MACE calculations with MACE-MPA-0 give the density, mean nearest-neighbour distance and formation energy of the 11 crystals that contain cadmium listed here.

```
crystal,density (g/cm³),mean nearest-neighbour distance (Å),formation energy (eV/atom)
CdFe2Hg (Heusler),10.66,2.78,0.48
Cd3SiO5 (P4/nmm),6.10,1.92,-1.81
Zn2CdTe2O (Cm),5.95,2.28,-0.65
Zn2Cd3GeO6 (P3m1),5.92,2.05,-1.24
CdPb6Te5Se2 (R3m),5.87,3.00,-0.32
Cd2TeSe (P-4m2),5.37,2.76,-0.55
MgCd3O4 (Amm2),5.36,2.10,-1.51
ZrCdSeC (P3m1),5.27,2.25,0.11
Zn3CdTe2S2 (P-4m2),4.97,2.53,-0.57
Cd2SeS (P3m1),4.94,2.61,-0.64
CdSnS3 (R-3),4.79,2.58,-0.41
```

Crystals with a larger mean nearest-neighbour distance mostly have a higher formation energy as well. Counter to this, the formation energy of Cd2SeS (-0.64 eV/atom) is lower than that of ZrCdSeC (0.11 eV/atom), although Cd2SeS has the larger mean nearest-neighbour distance (2.61 Å against 2.25 Å).